**Band gap, volume per atom and formation energy of crystals of space group Cmc2_1 that contain tellurium**

Listed are 11 crystals of space group Cmc2_1 that contain tellurium with their band gap, volume per atom and formation energy, as calculated with PBEsol in VASP 6.6.1.

```
crystal,band gap (eV),volume per atom (Å³),formation energy (eV/atom)
Cs2Te3,0.511,42.59,-0.75
MgZnCdTeSe2,1.068,27.40,-0.73
Ba2InSbTe5,0.554,35.10,-0.94
MgCd2TeSe2,0.623,29.38,-0.70
MgZn2TeSe2,1.053,25.49,-0.74
Zn3TeS2,1.794,21.81,-0.65
Zn3Te2S,1.487,24.73,-0.51
Mg3TeSe2,2.372,28.35,-1.08
Zn2CdTe3,1.027,29.92,-0.39
Cd2HgTe3,0.191,34.36,-0.29
Cd3TeS2,0.919,27.59,-0.53
```

Zn3TeS2 has the smallest volume per atom (21.81 Å³), and Cs2Te3 the largest (42.59 Å³). A larger band gap tends to go with a smaller volume per atom.

Mg3TeSe2 departs from this: its band gap is larger than that of MgZn2TeSe2 (2.372 eV against 1.053 eV), yet its volume per atom is larger (28.35 Å³ against 25.49 Å³). The 5 crystals that contain zinc have a mean volume per atom of 25.87 Å³, the others one of 32.90 Å³.